**Volume per atom and formation energy for a set of crystals with the half-Heusler structure**

For 8 crystals with the half-Heusler structure, the volume per atom and formation energy below were computed with PET-OMat-S+D3(BJ) using UPET 0.3.1. Mean atomic mass comes from the formula, not from the calculations.

| crystal | volume per atom (Å³) | formation energy (eV/atom) | mean atomic mass (u) |
|---|---|---|---|
| LiGaC | 9.92 | 0.03 | 30 |
| VCoSi | 12.85 | -0.56 | 46 |
| LuNiP | 16.05 | -1.04 | 88 |
| NbRuP | 16.28 | -0.52 | 75 |
| TiPdGe | 17.04 | -0.61 | 76 |
| TiPtSn | 19.51 | -0.83 | 121 |
| NbRuBi | 20.45 | -0.01 | 134 |
| LuNiBi | 20.98 | -0.66 | 148 |

The volume per atom ranges from 9.92 Å³ for LiGaC to 20.98 Å³ for LuNiBi. Where the volume per atom is larger, the mean atomic mass tends to be higher too. Compare NbRuP and LuNiP: the volume per atom is 16.28 Å³ against 16.05 Å³, so larger for NbRuP, but the mean atomic mass of NbRuP, 75 u, is lower than the 88 u of LuNiP.